### Computed ionisation energy, minimum direct gap and electron affinity, films that contain germanium

This table holds the ionisation energy, minimum direct gap and electron affinity of 7 films that contain germanium, calculated with RPBE in GPAW. I did not relax the structures with the method used for these numbers. They were relaxed with PBEsol first.

<table>
<tr><th>crystal</th><th>crystal structure</th><th>film</th><th>ionisation energy (eV)</th><th>minimum direct gap (eV)</th><th>electron affinity (eV)</th></tr>
<tr><td>GeSnO4(001)</td><td>P2_1/c</td><td>7.4 Å</td><td>7.06</td><td>0.91</td><td>6.18</td></tr>
<tr><td>TiGeO4(010)</td><td>Cmmm</td><td>12.9 Å</td><td>7.62</td><td>1.45</td><td>6.17</td></tr>
<tr><td>GeO2(001)</td><td>Pbcn</td><td>4.8 Å</td><td>8.15</td><td>3.57</td><td>4.59</td></tr>
<tr><td>SnGeSiC(11-20)</td><td>P3m1</td><td>7.4 Å</td><td>4.46</td><td>0.32</td><td>4.14</td></tr>
<tr><td>Si5Ge2C3(100)</td><td>C2</td><td>11.4 Å</td><td>4.35</td><td>0.46</td><td>4.03</td></tr>
<tr><td>Si2GeSn(11-20)</td><td>P3m1</td><td>8.1 Å, H-capped</td><td>4.69</td><td>1.89</td><td>3.27</td></tr>
<tr><td>Li2GeO3(110)</td><td>Cmc2_1</td><td>14.3 Å</td><td>5.55</td><td>3.53</td><td>2.06</td></tr>
</table>

GeO2(001) has the highest ionisation energy in the table, 8.15 eV, and Si5Ge2C3(100) has the lowest ionisation energy, 4.35 eV. On the whole, the ionisation energy is higher where the minimum direct gap is larger.

I note Si2GeSn(11-20) against GeSnO4(001) as an exception: the minimum direct gap is 1.89 eV vs. 0.91 eV, so the minimum direct gap of Si2GeSn(11-20) is larger, while its ionisation energy, 4.69 eV, is lower than the 7.06 eV I get for GeSnO4(001). The 4 crystals that contain oxygen have a mean ionisation energy of 7.09 eV, the others one of 4.50 eV. The minimum direct gap is almost equal for GeO2(001) and Li2GeO3(110), 3.57 eV against 3.53 eV, yet the ionisation energy differs clearly, 8.15 eV against 5.55 eV.